Results for crystals of space group R3m: minimum direct gap and density

The table covers 19 crystals of space group R3m. Their minimum direct gap and density were obtained from calculations with PBEsol in VASP.

| crystal | minimum direct gap (eV) | density (g/cm³) |
|---|---|---|
| Ti5Pt5Si2Ge3 | 1.250 | 9.70 |
| Tl3SbO3 | 1.586 | 9.05 |
| ZrSnPb2O6 | 2.950 | 8.47 |
| Pb5Te2SeS2 | 1.192 | 7.57 |
| Ca3LaTa3O12 | 3.116 | 6.91 |
| Ge2TeS | 0.369 | 5.61 |
| YZnGaO4 | 2.451 | 5.58 |
| BaSr2TiWO8 | 3.537 | 5.53 |
| Cd8Se5S3 | 0.520 | 5.36 |
| NaAsIN | 1.069 | 5.22 |
| MgCdGe2O4 | 1.249 | 5.16 |
| Sn4SeS7 | 0.844 | 4.58 |
| NaAsNF | 2.130 | 4.25 |
| RbLaAsCl | 1.712 | 4.24 |
| Mg4Te3Se | 1.878 | 3.69 |
| Al5B2As5P2 | 0.302 | 3.60 |
| ScGe3H3O6 | 2.157 | 3.44 |
| Al4As3P | 1.997 | 3.39 |
| Al5SbAs2P2 | 0.670 | 3.37 |

Sorting by minimum direct gap leaves the density without a recognizable pattern. Ti5Pt5Si2Ge3 and MgCdGe2O4 have nearly the same minimum direct gap (1.250 eV and 1.249 eV) but clearly different densities (9.70 g/cm³ and 5.16 g/cm³).